Listed below are 16 oxygen vacancies in crystals that contain oxygen together with their outward shift of the neighbours and maximum shift of a host atom, as calculated with MACE-MPA-0 using MACE 0.3.16.

```
crystal,crystal structure,defect,mean outward shift of neighbours (Å),max. shift of a host atom (Å)
IrRuO4,P-42_1m,"O vacancy (next to 1 Ir and 2 Ru), cell of 23 atoms",0.0,0.113
TiGeO4,Cmmm,"O vacancy (next to 1 Ge and 2 Ti), cell of 23 atoms",-0.1,0.688
BaSrSb4O12,P2/m,"O vacancy (site 3 of 4), cell of 35 atoms",0.1,0.367
GeO2,Pnnm,"O vacancy, −1% biaxial strain in the (100) plane, cell of 23 atoms",0.0,0.187
Zn3GaInO6,R3m,"O vacancy (site 5 of 6), cell of 32 atoms",-0.1,0.354
BaNb2PbO6,P4/mmm,"O vacancy (site 2 of 2), cell of 29 atoms",0.0,0.459
Si3SnO8,Immm,"O vacancy (site 2 of 3), cell of 35 atoms",-0.2,0.872
ZrHf2TiO8,Pmm2,"O vacancy (site 8 of 8), cell of 23 atoms",0.1,0.114
IrMoO5,Amm2,"O vacancy (next to 1 Ir and 2 Mo), cell of 27 atoms",-0.1,0.326
SiO2,C2,"O vacancy (site 4 of 8), cell of 23 atoms",-0.2,0.434
Ti2SiGeO8,C2,"O vacancy (site 1 of 4), cell of 23 atoms",-0.3,0.923
La2O3,P-3m1,"O vacancy (4-fold site), cell of 29 atoms",0.1,0.212
Y2TeO2,I4/mmm,"O vacancy, cell of 24 atoms",0.2,0.187
Ge4PbO9,C2,"O vacancy (site 2 of 5), cell of 27 atoms",-0.1,0.309
BaTiO3,P4mm,"O vacancy (next to 2 Ti), −1% biaxial strain in the (001) plane, cell of 29 atoms",0.1,0.130
WO3,Cmcm,"O vacancy (next to 1 W), cell of 31 atoms",0.0,0.235
```

In general, a larger outward shift of the neighbours goes with a smaller maximum shift of a host atom, although the trend is not strict. The comparison of the O vacancy in BaSrSb4O12 with the O vacancy in IrRuO4 departs from the trend: the outward shift of the neighbours is 0.1 Å for the O vacancy in BaSrSb4O12 and 0.0 Å for the O vacancy in IrRuO4, but the maximum shift of a host atom is 0.367 Å and 0.113 Å, so the O vacancy in BaSrSb4O12 has the larger value. Of all entries, the O vacancy in Ti2SiGeO8 shows the largest maximum shift of a host atom and the O vacancy in IrRuO4 the smallest, with values of 0.923 Å and 0.113 Å. Of the crystals in the table, 3 contain silicon. Their mean maximum shift of a host atom is 0.743 Å, against 0.283 Å for the others.